**Young's modulus and maximum zone-centre phonon frequency without LO shift of crystals that contain calcium**

For this table I ran UPET with PET-OMAD-S on 16 crystals that contain calcium and took their Young's modulus and maximum zone-centre phonon frequency without LO shift from the output.

```json
[
  {"crystal": "CaWO4", "structure": "I4_1/a", "Young's modulus (GPa)": 76, "max. phonon at Γ, no LO shift (cm⁻¹)": 897},
  {"crystal": "CaTiO3", "structure": "R-3", "Young's modulus (GPa)": 162, "max. phonon at Γ, no LO shift (cm⁻¹)": 681},
  {"crystal": "CaTiO3", "structure": "cubic perovskite", "Young's modulus (GPa)": 269, "max. phonon at Γ, no LO shift (cm⁻¹)": 574},
  {"crystal": "CaZrPN", "structure": "R3m", "Young's modulus (GPa)": 169, "max. phonon at Γ, no LO shift (cm⁻¹)": 445},
  {"crystal": "CaRh2P2", "structure": "I4/mmm", "Young's modulus (GPa)": 193, "max. phonon at Γ, no LO shift (cm⁻¹)": 439},
  {"crystal": "CaFe2As2", "structure": "I4/mmm", "Young's modulus (GPa)": 153, "max. phonon at Γ, no LO shift (cm⁻¹)": 328},
  {"crystal": "CaF2", "structure": "fluorite", "Young's modulus (GPa)": 111, "max. phonon at Γ, no LO shift (cm⁻¹)": 317},
  {"crystal": "CaGa2P2", "structure": "P6_3/mmc", "Young's modulus (GPa)": 112, "max. phonon at Γ, no LO shift (cm⁻¹)": 308},
  {"crystal": "NaCaP", "structure": "P-62m", "Young's modulus (GPa)": 73, "max. phonon at Γ, no LO shift (cm⁻¹)": 290},
  {"crystal": "CaRu2Ge2", "structure": "I4/mmm", "Young's modulus (GPa)": 133, "max. phonon at Γ, no LO shift (cm⁻¹)": 283},
  {"crystal": "Ca6AlAu", "structure": "C2/m", "Young's modulus (GPa)": 32, "max. phonon at Γ, no LO shift (cm⁻¹)": 239},
  {"crystal": "CaY2Se4", "structure": "spinel", "Young's modulus (GPa)": 34, "max. phonon at Γ, no LO shift (cm⁻¹)": 230},
  {"crystal": "CaMgTe4", "structure": "P2_1/c", "Young's modulus (GPa)": 35, "max. phonon at Γ, no LO shift (cm⁻¹)": 229},
  {"crystal": "CaSe", "structure": "P6_3/mmc", "Young's modulus (GPa)": 28, "max. phonon at Γ, no LO shift (cm⁻¹)": 208},
  {"crystal": "Ca2SbI", "structure": "R-3m", "Young's modulus (GPa)": 39, "max. phonon at Γ, no LO shift (cm⁻¹)": 199},
  {"crystal": "CaCd2BiAs", "structure": "P3m1", "Young's modulus (GPa)": 46, "max. phonon at Γ, no LO shift (cm⁻¹)": 163}
]
```

The spread in maximum zone-centre phonon frequency without LO shift is set by CaWO4, at 897 cm⁻¹, and CaCd2BiAs, at 163 cm⁻¹. Where the maximum zone-centre phonon frequency without LO shift is higher, the Young's modulus is mostly higher as well. One case that goes against this is CaWO4 and CaRh2P2: CaWO4 has the higher maximum zone-centre phonon frequency without LO shift of the two (897 cm⁻¹ against 439 cm⁻¹), yet its Young's modulus of 76 GPa is lower than the 193 GPa of CaRh2P2. The 3 crystals that contain oxygen have a mean maximum zone-centre phonon frequency without LO shift of 717 cm⁻¹. For the others it is 283 cm⁻¹.